Each row is one of 9 films that contain oxygen. The columns give the band gap and electron affinity. These are calculated values, obtained with BLYP in VASP. Before these calculations, all structures had been relaxed with r2SCAN.

```
crystal         crystal structure    film  band gap (eV)  electron affinity (eV)
TaRhO4(110)                I4_1md   9.5 Å            0.5                   5.871
CdO(11-20)               wurtzite   7.3 Å            0.7                   4.989
Nb2O5(010)                   Pmmn  19.3 Å            1.3                   4.381
MgZnO2(11-20)                 R3m   8.1 Å            1.9                   3.323
AgReO4(001)                I4_1/a  11.3 Å            2.0                   4.981
MgTaNbO6(100)             P-42_1m   9.5 Å            2.8                   4.964
YNbO4(001)                   P2/c  10.5 Å            3.5                   3.502
Sc2HfGeO7(010)                 Cm  13.2 Å            3.8                   2.648
KClO3(010)                 P2_1/m   8.4 Å            5.3                   1.270
```

The table shows a trend. Where the band gap is larger, the electron affinity is mostly smaller. One exception is AgReO4(001). It has a larger band gap than Nb2O5(010) (2.0 eV against 1.3 eV), but its electron affinity is larger (4.981 eV against 4.381 eV). MgTaNbO6(100) and MgZnO2(11-20) are another exception. MgTaNbO6(100) has the larger band gap (2.8 eV against 1.9 eV), but its electron affinity is larger: 4.964 eV against 3.323 eV.